### Table of work function and surface energy for films that contain gallium

Calculations with PBEsol in Quantum ESPRESSO gave the work function and surface energy shown here. The table contains 8 films that contain gallium.

```
crystal           crystal structure   film  work function (eV)  surface energy (J/m²)
GaRu3(100)                   I4/mmm  3.7 Å                4.76                  2.418
GaBP2(11-20)                    R3m  5.3 Å                5.18                  0.921
GaN(110)                  rock salt  7.5 Å                4.73                  2.029
AlGa2Sb3(010)                  Imm2  6.5 Å                4.84                  0.570
AlGaInN3(11-20)                P3m1  9.1 Å                4.78                  1.678
GaAlSb2(11-20)                  R3m  6.5 Å                4.82                  0.619
ScGaIn2N4(11-20)               R-3m  4.8 Å                4.28                  2.080
ZrTa2Ga9(100)                  C2/m  6.9 Å                4.35                  1.505
```

Among these crystals, the work function is largest for GaBP2(11-20) (5.18 eV). It is smallest for ScGaIn2N4(11-20) (4.28 eV). A larger work function tends to go with a lower surface energy. The rule does not hold for every pair.

GaRu3(100) and ZrTa2Ga9(100) go against this tendency. GaRu3(100) has the larger work function of the two (4.76 eV against 4.35 eV). Yet its surface energy is higher (2.418 J/m² against 1.505 J/m²). GaRu3(100) and AlGaInN3(11-20) agree closely in work function, with 4.76 eV and 4.78 eV. They differ clearly in surface energy, with 2.418 J/m² and 1.678 J/m².